For 7 crystals of space group P2/c, the table gives the minimum direct gaps. The calculations used PBEsol as implemented in CP2K 2026.2. The crystal structures had been relaxed beforehand with PBE. The mean atomic mass needs no calculation. It follows from the formula.

| crystal | mean atomic mass (u) | minimum direct gap (eV) |
|---|---|---|
| YTaO4 | 55.64 | 4.4 |
| ZnWO4 | 52.20 | 2.9 |
| MgWO4 | 45.36 | 3.4 |
| ZnTeO4 | 42.83 | 0.7 |
| ScTaO4 | 48.32 | 4.1 |
| LuTaO4 | 69.99 | 4.3 |
| ZnSeO4 | 34.72 | 0.5 |

The largest minimum direct gap in the table is that of YTaO4, 4.4 eV. The smallest is that of ZnSeO4, 0.5 eV. There is a tendency for the mean atomic mass to increase with the minimum direct gap. For YTaO4 and LuTaO4 the order is not as expected. YTaO4 has a larger minimum direct gap (4.4 eV against 4.3 eV) and a lower mean atomic mass (55.64 u against 69.99 u). The mean minimum direct gap is 1.4 eV over the 3 crystals that contain zinc and 4.0 eV over the remaining ones.